**Table of volume per atom, isotopically pure lattice thermal conductivity at 300 K and density: crystals that contain lithium**

We ran PET-OMat-S+D3(BJ) calculations in UPET for 9 crystals that contain lithium, and the table shows the resulting volume per atom, isotopically pure lattice thermal conductivity at 300 K and density. Unlike the other columns, the mean atomic mass is worked out from the formula alone.

\begin{tabular}{lrrrrr}
\hline
crystal & structure & mean atomic mass (u) & volume per atom (Å³) & lattice thermal conductivity at 300 K, single isotopes (W/(m K)) & density (g/cm³) \\
\hline
LiGeBSe4 & I-4 & 58 & 21.932 & 5 & 4.394 \\
LiCdP & half-Heusler & 50 & 18.230 & 7 & 4.564 \\
KLiSe & P4/nmm & 42 & 23.278 & 5 & 2.973 \\
LiZnP & half-Heusler & 34 & 14.950 & 13 & 3.824 \\
LiZnPS4 & I-4 & 33 & 20.507 & 4 & 2.678 \\
LiGeBS4 & I-4 & 31 & 18.504 & 8 & 2.803 \\
LiGeBO4 & I-4 & 22 & 10.073 & 21 & 3.635 \\
LiMgP & half-Heusler & 21 & 17.119 & 12 & 2.012 \\
LiPN2 & I-42d & 16 & 9.150 & 49 & 2.991 \\
\hline
\end{tabular}

The highest isotopically pure lattice thermal conductivity at 300 K in this set belongs to LiPN2 (49 W/(m K)). The lowest belongs to LiZnPS4 (4 W/(m K)). The isotopically pure lattice thermal conductivity at 300 K mostly runs against the volume per atom: when the volume per atom is larger, the isotopically pure lattice thermal conductivity at 300 K is usually lower. The trend does not hold for KLiSe and LiZnPS4. KLiSe has a larger volume per atom than LiZnPS4 (23.278 Å³ and 20.507 Å³). Its isotopically pure lattice thermal conductivity at 300 K of 5 W/(m K) is still higher than the 4 W/(m K) of LiZnPS4.